### Calculation of density and volume per atom for crystals of space group Pmn2_1

For 13 crystals of space group Pmn2_1, the density and volume per atom were calculated with UPET 0.3.1 at the PET-OMAD-S level. The results are given in the table. The mean atomic mass was determined from the formula of each crystal, not from the calculations.

| crystal | density (g/cm³) | volume per atom (Å³) | mean atomic mass (u) |
|---|---|---|---|
| FeSbAs | 8.21 | 17.033 | 84.2 |
| Sn3C | 6.38 | 23.948 | 92.0 |
| Ge3C | 5.68 | 16.793 | 57.5 |
| Si3C | 2.74 | 14.596 | 24.1 |
| TiNiSiGe | 6.46 | 13.330 | 51.8 |
| HgGeSe2 | 7.53 | 23.766 | 107.8 |
| Ni2SiGe | 7.27 | 12.450 | 54.5 |
| MgPb2S3 | 6.18 | 23.966 | 89.1 |
| HfWO5 | 7.44 | 14.105 | 63.2 |
| InNi2Bi | 10.79 | 16.967 | 110.3 |
| CdSO4 | 4.68 | 12.324 | 34.7 |
| Cu2AgSn | 9.60 | 15.287 | 88.4 |
| HfTi3N2 | 7.58 | 12.786 | 58.4 |

Among the crystals listed, the volume per atom is largest for MgPb2S3, at 23.966 Å³, and smallest for CdSO4, at 12.324 Å³. A higher mean atomic mass is, in most cases, accompanied by a larger volume per atom. Ni2SiGe goes against this: its mean atomic mass is higher than that of Si3C (54.5 u against 24.1 u), yet its volume per atom is smaller (12.450 Å³ against 14.596 Å³). In the series Si3C 14.596 Å³, Ge3C 16.793 Å³, Sn3C 23.948 Å³, where a single element is replaced by the next element down its group, the volume per atom rises at each step.